## Table of work function and density of states near the Fermi level, films that contain niobium

All values below are calculated results, not measurements: work function and density of states near the Fermi level of 10 films that contain niobium, obtained with PBE using Quantum ESPRESSO. Before these calculations, all crystal structures were relaxed with PBEsol.

```
crystal	crystal structure	film	work function (eV)	DOS within 0.2 eV of the Fermi level (states/eV per atom)
TiNbMo2(010)	Imm2	4.4 Å	4.346	1.3
TaNbSi4(0001)	–	9 Å, Ta at the surface	4.139	0.8
NbPt2(001)	Immm	16.9 Å	5.221	0.8
NbSi2(0001)	–	9 Å, Nb at the surface	3.976	0.8
NbMo2(010)	Fmmm	11.3 Å	4.481	0.7
NbCrSi4(0001)	–	9 Å, Cr at the surface	4.469	0.6
TaNbC2(11-20)	P-6m2	7.4 Å	4.056	0.5
NbVO4(100)	I-4m2	7.7 Å	4.353	0.5
NbSiAs(100)	P4/nmm	13.9 Å	4.405	0.4
TiNbO4(100)	I-4m2	7.8 Å	3.767	0.2
```

Density of states near the Fermi level and work function show no clear relation in this table. Density of states near the Fermi level ranges from 0.2 states/eV per atom for TiNbO4(100) to 1.3 states/eV per atom for TiNbMo2(010).